### Ionisation energy, electron affinity, band gap and surface energy of films that contain potassium

This table covers 16 films that contain potassium. Their ionisation energy, electron affinity, band gap and surface energy were calculated in Quantum ESPRESSO at the PBE level.

| crystal | crystal structure | film | ionisation energy (eV) | electron affinity (eV) | band gap (eV) | surface energy (J/m²) |
|---|---|---|---|---|---|---|
| KScBr4(010) | Cmmm | 21.2 Å | 6.8 | 4.351 | 2.4 | 0.026 |
| KInTe2(101) | I4/mcm | 11.3 Å | 4.8 | 3.517 | 1.3 | 0.287 |
| K2TaAgS4(010) | Fddd | 16.9 Å | 5.1 | 3.215 | 1.8 | 0.187 |
| KScTeS(11-20) | R3m | 6.1 Å | 4.3 | 3.167 | 1.1 | 0.433 |
| K2PtF6(10-10) | P-3m1 | 5.1 Å | 5.6 | 3.144 | 2.4 | 0.194 |
| KNaGeF6(110) | F-43m | 8.8 Å | 8.4 | 3.072 | 5.3 | 0.296 |
| K2S3(100) | Cmc2_1 | 7.3 Å | 4.6 | 2.985 | 1.6 | 0.212 |
| KNa2AuO2(001) | Pnnm | 5.9 Å | 3.2 | 2.276 | 0.9 | 0.619 |
| KI(110) | CsCl type | 12.3 Å | 5.0 | 1.996 | 3.0 | 0.119 |
| K2IBr(110) | P4/mmm | 5.9 Å | 5.3 | 1.908 | 3.4 | 0.119 |
| CsKBr2(11-20) | R-3m | 7.4 Å | 5.2 | 1.705 | 3.5 | 0.182 |
| K2BrCl(11-20) | R-3m | 4.6 Å | 5.9 | 1.651 | 4.2 | 0.201 |
| KBr(001) | rock salt | 10.1 Å | 6.0 | 1.643 | 4.3 | 0.102 |
| KCl(110) | rock salt | 6.8 Å | 5.6 | 1.576 | 4.1 | 0.265 |
| K2O(0001) | P-3 | 18.1 Å | 1.8 | 1.240 | 0.6 | 0.109 |
| KClO3(100) | Pnma | 13.8 Å | 6.5 | 1.155 | 5.4 | 0.074 |

The highest ionisation energy in the table belongs to KNaGeF6(110) (8.4 eV), the lowest to K2O(0001) (1.8 eV). On the whole, entries whose ionisation energy is higher also show a larger band gap.

Despite an ionisation energy of 6.8 eV, higher than the 5.6 eV of KCl(110), KScBr4(010) has a band gap of 2.4 eV, which is smaller than the 4.1 eV of KCl(110). K2PtF6(10-10) is another exception: its ionisation energy of 5.6 eV is higher than the 5.2 eV of CsKBr2(11-20), yet its band gap of 2.4 eV is smaller than the 3.5 eV of CsKBr2(11-20). The 3 crystals that contain oxygen have a mean ionisation energy of 3.8 eV, the others 5.6 eV.